The table lists the density and mean nearest-neighbour distance of 6 crystals of space group Pnnm, calculated with PET-MAD-S 1.6 in UPET. The mean atomic mass is not a result of the calculations. It follows from the formula.

| crystal | density (g/cm³) | mean nearest-neighbour distance (Å) | mean atomic mass (u) |
|---|---|---|---|
| Mg2C3 | 2.227 | 1.67 | 17 |
| CaF2 | 2.716 | 2.25 | 26 |
| CaCl2 | 2.182 | 2.75 | 37 |
| CaBr2 | 3.348 | 2.90 | 67 |
| CaI2 | 3.924 | 3.13 | 98 |
| CoTe2 | 7.963 | 2.57 | 105 |

A higher mean atomic mass mostly goes with a higher density. The trend does not hold for CaCl2 compared with Mg2C3. With a mean atomic mass of 37 u against 17 u, CaCl2 still has the lower density, 2.182 g/cm³ against 2.227 g/cm³. Of all entries, the density is highest for CoTe2, at 7.963 g/cm³, and lowest for CaCl2, at 2.182 g/cm³.